The table below lists the effective electron mass and minimum direct gap of 9 crystals that contain caesium, which I calculated with mBJ in VASP. Structure relaxation was done earlier, with PBEsol. The mean atomic mass needs no calculation beyond the formula itself. These calculations do not tell me whether all of these crystals can be made. Some of them exist only on paper.

| crystal | electron mass (mₑ) | mean atomic mass (u) | minimum direct gap (eV) |
|---|---|---|---|
| Cs2HgSnTe4 (I-42m) | 0.36 | 137 | 1.5 |
| Cs3Ca2Cl7 (I4/mmm) | 0.95 | 61 | 6.8 |
| CsTlF2 (P4/mmm) | 0.50 | 94 | 4.7 |
| Cs2InAgCl6 (Fm-3m) | 0.40 | 70 | 2.3 |
| CsCdAs3O6 (R3) | 1.01 | 51 | 4.2 |
| Cs2GaInSe4 (I-42m) | 0.47 | 96 | 2.9 |
| CsReO4 (I4_1/amd) | 4.55 | 64 | 5.0 |
| Cs3AgO (P6_3/mmc) | 0.62 | 105 | 2.1 |
| CsKF2 (P4/mmm) | 0.75 | 53 | 8.4 |

As a rule in this table, a larger effective electron mass goes together with a lower mean atomic mass. An exception is Cs3AgO: its effective electron mass is larger than that of Cs2InAgCl6 (0.62 mₑ against 0.40 mₑ), yet its mean atomic mass is higher (105 u against 70 u).